Using r2SCAN in VASP, the mean nearest-neighbour distance and band gap were calculated for 10 crystals that contain lead, and the results are tabulated below.

| crystal | structure | mean nearest-neighbour distance (Å) | band gap (eV) |
|---|---|---|---|
| BaSr2Ti4PbO12 | P4/mmm | 2.1255 | 2.268 |
| SiPb2O4 | I4/mmm | 2.0275 | 1.694 |
| SnPb5Se6 | C2/m | 3.0540 | 0.401 |
| Ag2Pb | P6/mmm | 2.9210 | 0.000 |
| ZrFePbBiO6 | Imm2 | 2.0355 | 1.665 |
| HfPbO3 | I4/m | 2.0123 | 2.809 |
| Ge4SnPb | I-4m2 | 2.5735 | 0.000 |
| PbSnS2 | Pmmm | 2.9240 | 0.000 |
| Sr5Pb3 | I4/mmm | 3.7071 | 0.000 |
| SnPb2S3 | P2_1/m | 2.7933 | 0.733 |

As a tendency, a larger mean nearest-neighbour distance goes with a smaller band gap. For SnPb5Se6 and Ge4SnPb the order is different: SnPb5Se6 has the larger mean nearest-neighbour distance (3.0540 Å versus 2.5735 Å), while its band gap (0.401 eV) is larger than that of Ge4SnPb (0.000 eV).